Calculations with PET-OMat-S, carried out in UPET, provide the shear modulus, formation energy, mean nearest-neighbour distance and bulk modulus of the 11 crystals that contain lead listed in the table below.

| crystal | structure | shear modulus (GPa) | formation energy (eV/atom) | mean nearest-neighbour distance (Å) | bulk modulus (GPa) |
|---|---|---|---|---|---|
| BePbS2 | P4/mmm | 32.83 | -0.0001 | 2.7423 | 62 |
| Si3Ge8Pb3 | Cm | 27.52 | 0.1773 | 2.5109 | 48 |
| Si3Sn4Pb | Cm | 26.51 | 0.2102 | 2.6687 | 44 |
| Pb4TeS3 | Pm-3m | 24.02 | -0.4522 | 3.0859 | 47 |
| Hg3PbS4 | Pm-3m | 21.56 | -0.0838 | 2.8399 | 62 |
| SnPb5Se3S3 | Cm | 20.83 | -0.5329 | 2.9660 | 42 |
| SiSn2Pb | Cm | 20.25 | 0.2070 | 2.7185 | 38 |
| MgPbSeS | Pmm2 | 17.95 | -0.8119 | 2.6637 | 34 |
| Cu2PbPN | P4/mmm | 16.73 | 0.4803 | 2.2528 | 82 |
| Sn6Pb2Te2Se5S | Pm | 10.32 | -0.4129 | 2.8026 | 19 |
| Cs2SnPbI6 | Pmn2_1 | 4.43 | -1.1347 | 3.3391 | 9 |

In most cases, a higher formation energy is accompanied by a smaller mean nearest-neighbour distance. The tendency does not hold for Hg3PbS4 and MgPbSeS. The formation energy is -0.0838 eV/atom for Hg3PbS4 and -0.8119 eV/atom for MgPbSeS, but the mean nearest-neighbour distance of Hg3PbS4, 2.8399 Å, is larger than the 2.6637 Å of MgPbSeS. Separating the 3 crystals that contain silicon from the remainder gives mean values of the formation energy of 0.1982 eV/atom and -0.3685 eV/atom, respectively. The highest formation energy in the table belongs to Cu2PbPN, at 0.4803 eV/atom, while the lowest is that of Cs2SnPbI6, at -1.1347 eV/atom.